### Table of gap between filled and empty levels and maximum shift of a host atom for oxygen vacancies in crystals that contain oxygen

Below are gap between filled and empty levels and maximum shift of a host atom of 21 oxygen vacancies in crystals that contain oxygen. All values were calculated in VASP with PBEsol.

```
crystal     crystal structure                                                                                      defect  gap between filled and empty levels (eV)  max. shift of a host atom (Å)
TaNbO5                   P2/m                                                   O vacancy (site 1 of 6), cell of 27 atoms                                       0.0                          0.404
HfTi2GeO8                Cmm2                                                   O vacancy (site 2 of 4), cell of 23 atoms                                       0.0                          0.237
WMoO6                    P4mm                                                  O vacancy (next to 1 Mo), cell of 31 atoms                                       0.0                          0.441
La2O3                   P-3m1           O vacancy (4-fold site), −1% biaxial strain in the (0001) plane, cell of 29 atoms                                       0.5                          0.139
ZrTi3O8                    Pm                                                   O vacancy (site 7 of 8), cell of 23 atoms                                       0.5                          0.166
Ga2CdO4                spinel                                                                 O vacancy, cell of 27 atoms                                       0.7                          0.558
Mg3MnO4                 Pm-3m                                         O vacancy (next to 4 Mg and 2 Mn), cell of 31 atoms                                       0.9                          0.122
Ta2Cd2O7                Fd-3m                                                   O vacancy (4-fold site), cell of 43 atoms                                       0.9                          0.022
CdO                      Imm2                          O vacancy, −1% biaxial strain in the (110) plane, cell of 31 atoms                                       1.1                          0.282
La2Ti2SiO9               C2/m                                                   O vacancy (site 1 of 7), cell of 27 atoms                                       1.1                          0.521
AlInO3                    R32                                                  O vacancy (next to 2 Al), cell of 39 atoms                                       1.5                          0.255
MgZnO2                   P3m1                                         O vacancy (next to 1 Mg and 3 Zn), cell of 31 atoms                                       1.6                          0.150
Sr2TiSnO6                I4/m                                                   O vacancy (6-fold site), cell of 29 atoms                                       1.6                          0.332
HfSnO4                   Cmmm  O vacancy (next to 2 Hf and 1 Sn), +3% biaxial strain in the (001) plane, cell of 23 atoms                                       1.9                          0.702
MgZn4O5                    Cm                                                   O vacancy (site 3 of 5), cell of 29 atoms                                       2.1                          0.230
MgO                  wurtzite                                                                 O vacancy, cell of 35 atoms                                       2.1                          0.052
ScGa3O6                    Cm                                         O vacancy (next to 1 Ga and 2 Sc), cell of 29 atoms                                       2.1                          1.197
Sc4SnO8                  C2/m                                         O vacancy (next to 2 Sc and 1 Sn), cell of 25 atoms                                       2.2                          0.270
NaTaGeO5                 C2/c                                         O vacancy (next to 1 Ge and 1 Ta), cell of 31 atoms                                       2.7                          0.387
ZnN2O6                   Pa-3                                                                 O vacancy, cell of 35 atoms                                       2.8                          0.269
MgSiO3                   C2/m                                                  O vacancy (next to 1 Si), cell of 29 atoms                                       3.3                          0.163
```

- The maximum shift of a host atom is largest for the O vacancy in ScGa3O6 (1.197 Å) and smallest for the O vacancy in Ta2Cd2O7 (0.022 Å).
- No clear link between maximum shift of a host atom and gap between filled and empty levels appears in these data.
- The mean maximum shift of a host atom is 0.143 Å among the 5 crystals that contain magnesium and 0.386 Å among the others.